**Calculated elastic constant C12, elastic constant C13, volume per atom and minimum optical phonon frequency of crystals that contain indium**

For 10 crystals that contain indium, the elastic constant C12, elastic constant C13, volume per atom and minimum optical phonon frequency were calculated with SevenNet-0 using SevenNet, and the results are gathered in the following table.

| crystal | C12 (GPa) | C13 (GPa) | volume per atom (Å³) | min. optical phonon at Γ (cm⁻¹) |
|---|---|---|---|---|
| Al4InBN6 (P3m1) | 8494.69 | 112.3 | 10.704 | 15.40 |
| InNiAu2 (I-4m2) | 112.21 | 109.6 | 17.104 | 64.62 |
| TiNbInC (P6_3mc) | 95.28 | 103.9 | 15.636 | 51.35 |
| InNiAu (P6_3/mmc) | 194.92 | 92.8 | 16.454 | −35.67 |
| ScZn3InO6 (R3m) | 133.01 | 87.3 | 12.898 | 52.50 |
| CuInS2 (P6_3/mmc) | 30.89 | 42.5 | 23.400 | 15.42 |
| Ga2In3P5 (R3m) | 42.42 | 40.3 | 24.180 | 40.80 |
| In5Sb3P2 (I-4m2) | 29.47 | 34.0 | 32.302 | 30.08 |
| AlInTe3 (P6_3/mmc) | 45.11 | 30.1 | 32.417 | −31.70 |
| GaIn2Sb3 (P3m1) | 28.41 | 27.1 | 34.378 | 33.35 |

Broadly speaking, the elastic constant C13 falls as the volume per atom rises in this set, so that crystals with a larger volume per atom mostly show a lower elastic constant C13. The comparison between InNiAu2 and ScZn3InO6 does not fit this picture. The volume per atom of InNiAu2 is 17.104 Å³, larger than the 12.898 Å³ of ScZn3InO6, but the elastic constant C13 of InNiAu2 is higher, at 109.6 GPa compared with 87.3 GPa. Within this set, GaIn2Sb3 has the largest volume per atom, at 34.378 Å³, whereas Al4InBN6 has the smallest volume per atom, at 10.704 Å³.

In the table of phonon frequencies, a negative entry denotes an imaginary frequency, which shows that the structure is not stable in the form considered here. Whether all of these crystals can be prepared is not something these calculations reveal, and several of them exist so far only on paper.